In this section we look at 8 crystals that contain selenium, whose net spin moment per atom and band gap were calculated with PBE+U in VASP and are given in the table below. The starting point for these calculations was a set of structures already relaxed with PBEsol.

```json
[
  {"crystal": "VSe", "structure": "Cmcm", "net moment per atom (μB)": 0.00, "band gap (eV)": 2.1},
  {"crystal": "Ni3SeO6", "structure": "R3", "net moment per atom (μB)": 0.60, "band gap (eV)": 0.8},
  {"crystal": "MgCr4CdSe8", "structure": "F-43m", "net moment per atom (μB)": 0.86, "band gap (eV)": 0.7},
  {"crystal": "MnCdTeSe", "structure": "R3m", "net moment per atom (μB)": 1.25, "band gap (eV)": 0.6},
  {"crystal": "Cr2CdSe4", "structure": "spinel", "net moment per atom (μB)": 0.86, "band gap (eV)": 0.6},
  {"crystal": "Cu2SeSO8", "structure": "Amm2", "net moment per atom (μB)": 0.17, "band gap (eV)": 0.3},
  {"crystal": "Mn2SeO", "structure": "R-3m", "net moment per atom (μB)": 2.45, "band gap (eV)": 0.0},
  {"crystal": "Cr2SeO", "structure": "R-3m", "net moment per atom (μB)": 2.00, "band gap (eV)": 0.0}
]
```

The net spin moment per atom is largest for Mn2SeO, where it reaches 2.45 μB, and smallest for VSe, where it comes to 0.00 μB. On the whole, crystals with a larger net spin moment per atom tend to have a smaller band gap, although the trend is not without exceptions. Looking closely, MgCr4CdSe8 and Cu2SeSO8 do not fit the pattern. The net spin moment per atom is 0.86 μB for MgCr4CdSe8 and 0.17 μB for Cu2SeSO8, while the band gap is 0.7 eV for MgCr4CdSe8 and 0.3 eV for Cu2SeSO8, so the band gap of MgCr4CdSe8 is larger.